# Transverse speed of sound and density for crystals that contain lead

The table lists the transverse speed of sound and density of 14 crystals that contain lead, calculated with PET-OMat-S in UPET. No calculation is needed for the mean atomic mass, which follows from the formula.

| crystal | transverse speed of sound (km/s) | density (g/cm³) | mean atomic mass (u) |
|---|---|---|---|
| VPbO4 (Cmmm) | 3.2 | 7.202 | 54 |
| PbTiO3 (cubic perovskite) | 3.3 | 8.038 | 61 |
| Si3Ge2Pb3C4 (Cm) | 2.0 | 6.878 | 75 |
| HfPbO3 (cubic perovskite) | 2.9 | 10.055 | 87 |
| AlPbAsSe (P4/mmm) | 2.1 | 6.568 | 97 |
| SiGePb (C2/m) | 1.9 | 6.108 | 103 |
| SnPb2S3 (P-3m1) | 2.0 | 6.612 | 105 |
| Cs2CdPbBr6 (P4/mmm) | 1.4 | 4.504 | 106 |
| Co3Pb2 (R-3m) | 1.5 | 11.517 | 118 |
| CdPb3Se2S2 (R3m) | 1.6 | 7.394 | 120 |
| GePb2C (P-4m2) | 1.5 | 7.953 | 125 |
| ZrGe5Pb4 (I-4) | 0.9 | 6.492 | 128 |
| HgPbSeS (P4/mmm) | 1.6 | 8.305 | 130 |
| PbBi (rock salt) | 1.2 | 10.012 | 208 |

Transverse speed of sound: maximum 3.3 km/s (PbTiO3), minimum 0.9 km/s (ZrGe5Pb4). Mean atomic mass and transverse speed of sound mostly run opposite: a higher mean atomic mass usually means a lower transverse speed of sound. HgPbSeS and Cs2CdPbBr6 go against this. HgPbSeS has the higher mean atomic mass (130 u against 106 u), yet its transverse speed of sound is higher: 1.6 km/s against 1.4 km/s. Mean transverse speed of sound: 3.1 km/s for the 3 crystals that contain oxygen, 1.6 km/s for the rest.